This table holds calculated maximum zone-centre phonon frequency without LO shift and volume per atom for 8 crystals of space group P4/nmm. I ran the calculations in Quantum ESPRESSO 7.5 at the PBEsol level.

| crystal | max. phonon at Γ, no LO shift (cm⁻¹) | volume per atom (Å³) |
|---|---|---|
| GaAlN2 | 713.60 | 8.873 |
| TiVN | 646.80 | 10.773 |
| TaWN | 609.05 | 12.251 |
| SrTiN2 | 811.16 | 14.202 |
| SrZnPF | 332.10 | 17.612 |
| BaCuSeF | 275.29 | 19.745 |
| KMgP | 342.43 | 24.335 |
| KMgAs | 295.50 | 26.265 |

I find that a higher maximum zone-centre phonon frequency without LO shift usually goes with a smaller volume per atom here. One deviation concerns SrTiN2 and TiVN: with 811.16 cm⁻¹ against 646.80 cm⁻¹, SrTiN2 has the higher maximum zone-centre phonon frequency without LO shift, yet its volume per atom, 14.202 Å³, is larger than the 10.773 Å³ of TiVN. I split the table into the 4 crystals that contain nitrogen and the others. The mean volume per atom is 11.525 Å³ for the first group and 21.989 Å³ for the second.